**Computed density, maximum zone-centre phonon frequency without LO shift and minimum optical phonon frequency for crystals that contain titanium**

Calculated with SevenNet-l3i5 in SevenNet 0.13.0, the density, maximum zone-centre phonon frequency without LO shift and minimum optical phonon frequency of 13 crystals that contain titanium are collected in the table below.

```
crystal     structure  density (g/cm³)  max. phonon at Γ, no LO shift (cm⁻¹)  min. optical phonon at Γ (cm⁻¹)
Ti3Co8W           R3m             9.08                                   369                             30.0
TiTaVC3          P3m1             8.58                                   663                            121.9
HfTi3CN3         P4mm             7.51                                   627                            120.1
ZrTiNb2N4        P4mm             7.18                                   622                            104.9
Ba3Ti2TaO9       Cmmm             6.78                                   604                            -29.5
Sr2HfTiO6        I4/m             6.32                                   797                            -42.6
Zr2TiVC4         Pmmm             5.93                                   718                            -26.8
Ba2SrTi3O9         Pm             5.47                                   765                             34.9
TiCoSi3Ge          C2             5.38                                   452                             50.2
Sr2ZrTiO6        Pmna             5.09                                   843                           -229.2
CaTiAl2O6       I-42m             4.05                                   850                           -287.4
RbLaTi2S6      P4/mmm             3.84                                   419                            -93.0
KScTi2O6         Pmm2             3.56                                   763                            -59.0
```

The highest minimum optical phonon frequency in the table belongs to TiTaVC3 (121.9 cm⁻¹), the lowest to CaTiAl2O6 (-287.4 cm⁻¹). In general, a higher density goes with a higher minimum optical phonon frequency in this table. Compare Ba3Ti2TaO9 and TiCoSi3Ge. Although the density of Ba3Ti2TaO9 is higher (6.78 g/cm³ against 5.38 g/cm³), its minimum optical phonon frequency (-29.5 cm⁻¹) is lower than the 50.2 cm⁻¹ of TiCoSi3Ge. Another exception is Ti3Co8W compared with ZrTiNb2N4. Although the density of Ti3Co8W is higher (9.08 g/cm³ versus 7.18 g/cm³), its minimum optical phonon frequency (30.0 cm⁻¹) is lower than that of ZrTiNb2N4 (104.9 cm⁻¹). The 6 crystals that contain oxygen have a mean minimum optical phonon frequency of -102.1 cm⁻¹, the others one of 43.9 cm⁻¹. For reading the table: a negative phonon frequency represents an imaginary one. The presence of such a frequency means the structure is not stable in this form.